We calculate the minimum direct gap and density of 15 crystals of space group I4mm. We use PBEsol and run the calculations in Quantum ESPRESSO. The table below shows the results.

```
crystal      minimum direct gap (eV)  density (g/cm³)
YScAlN3                         0.43             4.82
LaScZnO4                        1.50             5.96
HfTiPb3O7                       1.67             9.40
LaScCdO4                        1.69             6.04
BaSrTi2O6                       1.84             5.63
ScBiSeO2                        2.00             7.44
SrLi2TaNbO7                     2.03             5.76
BaSrTiO4                        2.08             5.60
WSnO5                           2.24             4.86
RbScTiO4                        2.33             3.88
CaLaScO4                        2.37             4.75
SrMgTi2O6                       2.53             4.06
HfTiGe2O6                       2.59             6.00
TiSnPb2O6                       2.63             8.70
Ca3HfGeO7                       3.35             5.30
```

The density neither rises nor falls in any clear way with the minimum direct gap here. The minimum direct gap of HfTiGe2O6 is 2.59 eV. The minimum direct gap of TiSnPb2O6 is 2.63 eV, nearly the same. Yet the density is 6.00 g/cm³ for HfTiGe2O6 and 8.70 g/cm³ for TiSnPb2O6. At the top of the density scale stands HfTiPb3O7, with 9.40 g/cm³. At the bottom stands RbScTiO4, with 3.88 g/cm³.